We calculated the density, formation energy and mean nearest-neighbour distance of 12 crystals that contain arsenic with PBE, running the calculations in Quantum ESPRESSO 7.5. The table gathers the results. The mean atomic mass is listed for convenience. It is taken from the formula, not from the calculations.

```
crystal       structure  density (g/cm³)  formation energy (eV/atom)  mean nearest-neighbour distance (Å)  mean atomic mass (u)
Al6As2C3           R-3m              3.4                     -0.0401                               2.1314                  31.6
AlSbAsP             R3m              3.9                     -0.0882                               2.5290                  63.7
AlSbAsP            P3m1              3.7                     -0.1152                               2.5136                  63.7
AgHgAsS3             Cc              5.6                     -0.1241                               2.3725                  79.9
Al2In2Sb2AsP       Pmm2              4.6                     -0.2122                               2.5825                  79.1
AlIn3As4            R3m              5.0                     -0.2822                               2.5979                  83.9
Al2SbAs           P-4m2              3.9                     -0.2974                               2.5587                  62.7
MgSiAs2          Pna2_1              3.5                     -0.3132                               2.4319                  50.6
Al7Sb2As2P3          P1              3.3                     -0.4328                               2.4478                  48.2
BaNi2As2           C2/m              6.6                     -0.6443                               2.5682                  80.9
Nb3AsP2            Imm2              6.9                     -0.9080                               2.5612                  69.3
LaRh2As2         P4/nmm              8.7                     -0.9526                               2.6522                  98.9
```

- There is a tendency here, though not a strict law. A higher mean atomic mass generally goes with a larger mean nearest-neighbour distance.
- The trend breaks for AgHgAsS3 and Al2SbAs: AgHgAsS3 has a higher mean atomic mass (79.9 u, against 62.7 u for Al2SbAs), but the mean nearest-neighbour distance of AgHgAsS3 is smaller, at 2.3725 Å against 2.5587 Å.
- Of all the crystals listed, LaRh2As2 has the largest mean nearest-neighbour distance and Al6As2C3 the smallest mean nearest-neighbour distance, with 2.6522 Å and 2.1314 Å.